# Minimum direct gap and maximum zone-centre phonon frequency without LO shift across crystals of space group C2

For each of 10 crystals of space group C2, we calculated the minimum direct gap and maximum zone-centre phonon frequency without LO shift with PBEsol, using VASP 6.6.1.

```
crystal     minimum direct gap (eV)  max. phonon at Γ, no LO shift (cm⁻¹)
HfSi2O6                         5.3                               1080.73
Si3SnO8                         3.5                               1161.36
Si2GeSnO8                       3.4                               1073.40
Al8Sb4As3P                      1.1                                391.44
Cu3PSe2S2                       0.5                                430.00
HfSi3Ge2N8                      2.0                                936.47
Ga2In3P5                        1.0                                360.46
ZrSi3Ge2N8                      1.8                                939.32
SnC2O6                          3.2                               1124.20
Cu2B2SeS3                       1.5                                647.30
```

- Ga2In3P5 and Si3SnO8 mark the lower and upper limits of the maximum zone-centre phonon frequency without LO shift, with 360.46 cm⁻¹ and 1161.36 cm⁻¹ respectively.
- Crystals with a higher maximum zone-centre phonon frequency without LO shift tend to have a larger minimum direct gap as well, though not without exceptions.
- The trend has exceptions. Si3SnO8 has a higher maximum zone-centre phonon frequency without LO shift than HfSi2O6 (1161.36 cm⁻¹ against 1080.73 cm⁻¹), yet its minimum direct gap, 3.5 eV, is smaller than that of HfSi2O6, 5.3 eV.
- For the other crystals the mean maximum zone-centre phonon frequency without LO shift is 994.68 cm⁻¹, whereas the 3 crystals that contain phosphorus average 393.97 cm⁻¹.